Crystals that contain bismuth: Fermi velocity and mean nearest-neighbour distance

This page collects calculated Fermi velocity and mean nearest-neighbour distance for 8 crystals that contain bismuth. The calculations used r2SCAN in GPAW.

```json
[
  {"crystal": "CoBi", "structure": "NiAs type", "mean Fermi velocity (×10⁵ m/s)": 4.732, "mean nearest-neighbour distance (Å)": 2.66},
  {"crystal": "TiCo2Bi", "structure": "Heusler", "mean Fermi velocity (×10⁵ m/s)": 1.661, "mean nearest-neighbour distance (Å)": 2.66},
  {"crystal": "CuPdSnBi", "structure": "P3m1", "mean Fermi velocity (×10⁵ m/s)": 9.877, "mean nearest-neighbour distance (Å)": 2.69},
  {"crystal": "CeCuBi", "structure": "half-Heusler", "mean Fermi velocity (×10⁵ m/s)": 0.976, "mean nearest-neighbour distance (Å)": 2.91},
  {"crystal": "MnBi", "structure": "NiAs type", "mean Fermi velocity (×10⁵ m/s)": 6.871, "mean nearest-neighbour distance (Å)": 2.91},
  {"crystal": "CuAu2Bi", "structure": "Heusler", "mean Fermi velocity (×10⁵ m/s)": 8.435, "mean nearest-neighbour distance (Å)": 2.94},
  {"crystal": "GaInBi2", "structure": "R-3m", "mean Fermi velocity (×10⁵ m/s)": 9.651, "mean nearest-neighbour distance (Å)": 3.00},
  {"crystal": "NaBiTe2", "structure": "P4/mmm", "mean Fermi velocity (×10⁵ m/s)": 3.327, "mean nearest-neighbour distance (Å)": 3.11}
]
```

Sorting by Fermi velocity does not bring any clear order into the mean nearest-neighbour distance.